Phosphorus-doped crystals: change in volume per atom and distance to the site's neighbours

The values below are calculated with r2SCAN in VASP and cover the change in volume per atom and distance to the site's neighbours of 17 phosphorus-doped crystals.

\begin{tabular}{lrrrr}
\hline
crystal & crystal structure & defect & change in volume (\%) & mean distance to neighbours (Å) \\
\hline
ZrHfCN & R3m & P-doped, cell of 28 atoms & 3.1 & 2.464 \\
Hf4C3N & Pm-3m & P-doped, cell of 32 atoms & 2.7 & 2.442 \\
Hf4CN3 & R-3m & P-doped, cell of 32 atoms & 3.3 & 2.440 \\
Hf3TiN4 & I4/mmm & P-doped, cell of 32 atoms & 3.5 & 2.410 \\
Hf5TaCN5 & P3m1 & P-doped, cell of 48 atoms & 1.9 & 2.405 \\
Ti2N2O & Cmc2\_1 & P-doped, cell of 30 atoms & 1.5 & 2.391 \\
GaAs & wurtzite & P-doped, cell of 36 atoms & -1.0 & 2.384 \\
Si5Ge7 & R3 & P-doped, cell of 24 atoms & -0.1 & 2.383 \\
Si4Ge & Cm & P-doped, cell of 30 atoms & -0.8 & 2.358 \\
InAlN2 & Cm & P-doped, cell of 36 atoms & 3.3 & 2.339 \\
Si9Ge & Cm & P-doped, cell of 30 atoms & -0.9 & 2.337 \\
Zn2SeS & P-4m2 & P-doped, cell of 32 atoms & 0.0 & 2.304 \\
LiCrO2 & R-3m & P-doped, cell of 28 atoms & 5.6 & 2.302 \\
GeC & P3m1 & P-doped, cell of 30 atoms & 3.9 & 2.256 \\
ScGa5N6 & R3 & P-doped, cell of 24 atoms & 5.5 & 2.253 \\
K2SeS2 & Cmc2\_1 & P-doped, cell of 30 atoms & 0.2 & 2.081 \\
Si4GeC & P3m1 & P-doped, cell of 24 atoms & -0.4 & 2.052 \\
\hline
\end{tabular}

Knowing the distance to the site's neighbours of a crystal here says little about its change in volume per atom. Of all crystals listed, P-doped ZrHfCN shows the largest distance to the site's neighbours, at 2.464 Å, while P-doped Si4GeC shows the smallest, at 2.052 Å.